The table below lists the lattice parameter c and density of states near the Fermi level of 10 crystals of the CdI2 type, calculated with optB88-vdW in SIESTA.

```
crystal,c (Å),DOS within 0.2 eV of the Fermi level (states/eV per atom)
HfTe2,6.78,0.24
Ta2C,4.96,0.24
Cu2Pt,6.39,0.35
Ag2Pt,7.18,0.37
PdSe2,5.02,0.44
SiTe2,6.79,0.48
V2C,4.52,0.50
PdTe2,5.29,0.51
TaSe2,6.30,0.59
IrTe2,5.69,0.67
```

Within this set of crystals, the density of states near the Fermi level and the lattice parameter c vary without any clear connection between them.